Let me start with what is in the table: 17 crystals of two elements and their mean nearest-neighbour distance, minimum optical phonon frequency and maximum zone-centre phonon frequency without LO shift, each value from a Quantum ESPRESSO 7.5 calculation with PBEsol.

| crystal | mean nearest-neighbour distance (Å) | min. optical phonon at Γ (cm⁻¹) | max. phonon at Γ, no LO shift (cm⁻¹) |
|---|---|---|---|
| BaAl2 (cubic Laves) | 3.1430 | 97 | 266.2 |
| ZrHf3 (Pmm2) | 3.1044 | 66 | 166.5 |
| Ti3Al (P6_3/mmc) | 2.7964 | 142 | 322.0 |
| AlAu2 (I4/mmm) | 2.7232 | 93 | 201.5 |
| NbMo (Cmme) | 2.7073 | 108 | 252.2 |
| TiW2 (I4/mmm) | 2.6978 | 158 | 268.3 |
| CaGe2 (R-3m) | 2.6843 | 144 | 226.3 |
| BaSe3 (P-42_1m) | 2.6290 | 59 | 243.1 |
| ZrS (WC type) | 2.6103 | 319 | 330.7 |
| AlPt (P2_13) | 2.5935 | 99 | 346.5 |
| AlW3 (Pm-3n) | 2.5493 | 126 | 353.4 |
| AlNi (P4/mmm) | 2.4787 | 303 | 304.3 |
| Pt2Si (antifluorite) | 2.4558 | 164 | 336.7 |
| Au2S (Pn-3m) | 2.2701 | 17 | 410.2 |
| ZrO2 (P2_1/c) | 2.0827 | 107 | 737.6 |
| SnO2 (C2/c) | 1.9715 | −108 | 847.5 |
| BeF2 (fluorite) | 1.9577 | −324 | 473.5 |

Most of the time, the crystal with the higher maximum zone-centre phonon frequency without LO shift is the one with the smaller mean nearest-neighbour distance. Not every pair fits. With 322.0 cm⁻¹, Ti3Al has a higher maximum zone-centre phonon frequency without LO shift than BaSe3 (243.1 cm⁻¹), and still its mean nearest-neighbour distance of 2.7964 Å is larger than that of BaSe3, 2.6290 Å. Look also at BaAl2 and AlAu2. With 266.2 cm⁻¹ against 201.5 cm⁻¹, BaAl2 has the higher maximum zone-centre phonon frequency without LO shift, but its mean nearest-neighbour distance of 3.1430 Å is larger than the 2.7232 Å of AlAu2, so this pair breaks the tendency as well. Nothing in the table has a mean nearest-neighbour distance above that of BaAl2, 3.1430 Å, or below that of BeF2, 1.9577 Å. A negative value in this phonon table is shorthand for an imaginary frequency. Once you have one of those, you know the structure wouldn't stay in this form.